Calculations with PBEsol in the unnamed plane-wave code were made for 15 copper vacancies, and the outward shift of the neighbours, maximum shift of a host atom and defect formation energy obtained from them are listed below.

<table>
<tr><th>crystal</th><th>crystal structure</th><th>defect</th><th>mean outward shift of neighbours (Å)</th><th>max. shift of a host atom (Å)</th><th>defect formation energy (eV)</th></tr>
<tr><td>La4Cu3Bi8</td><td>P-4m2</td><td>Cu vacancy (site 2 of 3), cell of 29 atoms</td><td>-0.1</td><td>0.08</td><td>0.0</td></tr>
<tr><td>SrCu2Sb2</td><td>P4/nmm</td><td>Cu vacancy (5-fold site), cell of 29 atoms</td><td>-0.1</td><td>0.24</td><td>0.2</td></tr>
<tr><td>In4CuAg</td><td>I422</td><td>Cu vacancy, cell of 23 atoms</td><td>0.0</td><td>0.08</td><td>0.3</td></tr>
<tr><td>Cu2Sb</td><td>P4/nmm</td><td>Cu vacancy (12-fold site), cell of 23 atoms</td><td>0.0</td><td>0.12</td><td>0.4</td></tr>
<tr><td>AlNiCu2</td><td>F-43m</td><td>Cu vacancy (next to 4 Al and 4 Cu), cell of 31 atoms</td><td>-0.2</td><td>0.24</td><td>0.6</td></tr>
<tr><td>GaCuHg2Se4</td><td>I-42m</td><td>Cu vacancy, cell of 31 atoms</td><td>-0.1</td><td>0.12</td><td>0.6</td></tr>
<tr><td>Al5Cu</td><td>P-3m1</td><td>Cu vacancy, cell of 47 atoms</td><td>0.0</td><td>0.08</td><td>0.6</td></tr>
<tr><td>Al7Cu</td><td>P2/m</td><td>Cu vacancy, cell of 31 atoms</td><td>0.0</td><td>0.11</td><td>0.7</td></tr>
<tr><td>TaCu3Se4</td><td>P-43m</td><td>Cu vacancy, cell of 31 atoms</td><td>0.0</td><td>0.04</td><td>1.1</td></tr>
<tr><td>Cu</td><td>fcc</td><td>Cu vacancy, cell of 26 atoms</td><td>0.0</td><td>0.02</td><td>1.2</td></tr>
<tr><td>Co3CuN</td><td>Pm-3m</td><td>Cu vacancy, cell of 34 atoms</td><td>0.0</td><td>0.01</td><td>1.4</td></tr>
<tr><td>NiCu</td><td>R-3m</td><td>Cu vacancy, cell of 31 atoms</td><td>0.0</td><td>0.05</td><td>1.5</td></tr>
<tr><td>Cu2PdO4</td><td>I4_1/a</td><td>Cu vacancy (site 1 of 2), cell of 27 atoms</td><td>0.1</td><td>0.19</td><td>3.1</td></tr>
<tr><td>CsCuC2</td><td>P4_2/mmc</td><td>Cu vacancy, cell of 31 atoms</td><td>0.0</td><td>0.11</td><td>3.4</td></tr>
<tr><td>CuGeF6</td><td>P-1</td><td>Cu vacancy, cell of 31 atoms</td><td>0.1</td><td>0.28</td><td>4.4</td></tr>
</table>

As a tendency, the defect formation energy increased along with the outward shift of the neighbours across the table. An exception was found in the Cu vacancy in In4CuAg and the Cu vacancy in AlNiCu2. Although the outward shift of the neighbours was larger for the Cu vacancy in In4CuAg (0.0 Å) than for the Cu vacancy in AlNiCu2 (-0.2 Å), the defect formation energy of the Cu vacancy in In4CuAg was lower: 0.3 eV against 0.6 eV. The highest defect formation energy in the table was that of the Cu vacancy in CuGeF6, 4.4 eV, and the lowest was that of the Cu vacancy in La4Cu3Bi8, 0.0 eV. All defects were treated as neutral. Their energies were given for atoms exchanged with the pure elements.